Point defects in crystals that contain aluminium compared by defect formation energy, outward shift of the neighbours and maximum shift of a host atom

The values in the following table, the defect formation energy, outward shift of the neighbours and maximum shift of a host atom of 8 point defects in crystals that contain aluminium, were obtained from SevenNet-0 calculations in SevenNet 0.13.0.

```
crystal     crystal structure                                                      defect  defect formation energy (eV)  mean outward shift of neighbours (Å)  max. shift of a host atom (Å)
Al6Sb2As3P               Pmm2                  As vacancy (site 2 of 3), cell of 23 atoms                           3.0                                  -0.2                          1.049
Al4As3P                  Amm2         Al vacancy (next to 3 As and 1 P), cell of 31 atoms                           2.7                                  -0.2                          0.290
GaAlAs2                  P3m1                  Al vacancy (site 2 of 3), cell of 35 atoms                           2.6                                  -0.3                          0.266
Al8SbAs7                   Pm           Al-on-As antisite (site 6 of 7), cell of 32 atoms                           2.3                                   0.1                          0.090
Al3NiRh2                P-3m1                                Rh vacancy, cell of 35 atoms                           1.9                                  -0.1                          0.109
AlInSbAs                  R3m        In vacancy (next to 1 As and 3 Sb), cell of 31 atoms                           0.7                                  -0.4                          0.373
AlInAsP                    Cm  In-on-Al antisite (next to 1 As and 3 P), cell of 36 atoms                           0.7                                   0.2                          0.164
Al3CuRu2               P4/mmm                         Al-on-Cu antisite, cell of 24 atoms                           0.2                                   0.0                          0.247
```

Of the crystals in the table, the In-on-Al antisite in AlInAsP has the largest outward shift of the neighbours, at 0.2 Å, while the In vacancy in AlInSbAs has the smallest, at -0.4 Å. On the whole, the maximum shift of a host atom is smaller where the outward shift of the neighbours is larger, although the rule is not strict. The As vacancy in Al6Sb2As3P and the Al vacancy in GaAlAs2 provide a counterexample. The outward shift of the neighbours of the As vacancy in Al6Sb2As3P is larger (-0.2 Å against -0.3 Å), but the maximum shift of a host atom of the As vacancy in Al6Sb2As3P is larger (1.049 Å against 0.266 Å). Each defect is neutral, and its energy assumes that atoms are exchanged with the pure elements.